### Point defects in crystals that contain tellurium: change in volume per atom, distance to the site's neighbours and substitution energy

For 11 point defects in crystals that contain tellurium I calculated change in volume per atom, distance to the site's neighbours and substitution energy with PBE+D3(BJ). The runs were done in GPAW, and the results are in the table.

```
crystal     crystal structure                                                                defect  change in volume (%)  mean distance to neighbours (Å)  substitution energy (eV)
Al4TeSeS2                P3m1                                            Ge-doped, cell of 32 atoms                  -0.3                           2.5191                     1.580
WTeSe                   P-6m2                                             I-doped, cell of 24 atoms                   1.9                           2.7903                     1.627
WTeS                     P3m1                                             P-doped, cell of 36 atoms                  -1.8                           2.4351                    -0.019
NbWTeS3                  P3m1                                            Se-doped, cell of 24 atoms                   1.7                           2.5715                     0.586
Te                     P3_121  Bi-doped, +1.2% biaxial strain in the (0001) plane, cell of 27 atoms                  -0.7                           2.9822                    -0.216
GaCuSb2Te5               P3m1                                             I-doped, cell of 36 atoms                   1.3                           3.1639                    -0.416
W4TeS7                   P3m1                                            Cl-doped, cell of 36 atoms                   0.4                           2.5356                     1.732
NbWTe2Se2                P3m1                                             I-doped, cell of 36 atoms                  -0.2                           2.7692                     0.483
WMoTeS3                  P3m1                                            Fe-doped, cell of 24 atoms                  -0.8                           2.4902                     1.824
Nb4TeSe7                 P3m1                                            Ta-doped, cell of 36 atoms                   0.1                           2.5948                     0.146
W4Te3S5                  P3m1                                            Nb-doped, cell of 36 atoms                  -0.2                           2.4648                    -1.379
```

- Knowing the distance to the site's neighbours of a crystal here tells you little about its substitution energy.
- Of all entries, Fe-doped WMoTeS3 has the highest substitution energy, at 1.824 eV. Nb-doped W4Te3S5 has the lowest, at -1.379 eV.
- With distance to the site's neighbours at 2.4902 Å and 2.4648 Å, Fe-doped WMoTeS3 and Nb-doped W4Te3S5 are almost equal there, yet their substitution energy differs: 1.824 eV against -1.379 eV.

Defect energies are for neutral defects, with atoms exchanged with the pure elements.